Density of states near the Fermi level and Fermi velocity across a set of crystals that contain phosphorus

The workflow computed density of states near the Fermi level and Fermi velocity for 6 crystals that contain phosphorus. It used WC as the method and PySCF as the program. The results are collected in the following table. Before these calculations, the structures had been relaxed with r2SCAN. Mean atomic masses are taken from the chemical formulas. They are not outputs of the calculations.

```
crystal          mean atomic mass (u)  DOS within 0.2 eV of the Fermi level (states/eV per atom)  mean Fermi velocity (×10⁵ m/s)
AlP (WC type)                      29                                                       0.30                          11.797
RhPbAsP (P3m1)                    104                                                       0.43                           6.812
AlP (rock salt)                    29                                                       0.33                           6.631
IrPbAsP (P3m1)                    126                                                       0.41                           6.610
RuPbAsP (P3m1)                    104                                                       0.57                           5.056
OsPbAsP (P3m1)                    126                                                       0.67                           4.377
```

For AlP (WC type), the Fermi velocity is 11.797 ×10⁵ m/s. No other crystal in the table reaches this value. At the other end, OsPbAsP has the lowest Fermi velocity, 4.377 ×10⁵ m/s. Crystals with a higher density of states near the Fermi level mostly have a lower Fermi velocity. The tendency does not hold for every pair. For RhPbAsP, the density of states near the Fermi level is higher than for AlP (rock salt) (0.43 states/eV per atom and 0.33 states/eV per atom), but the Fermi velocity is higher (6.812 ×10⁵ m/s and 6.631 ×10⁵ m/s).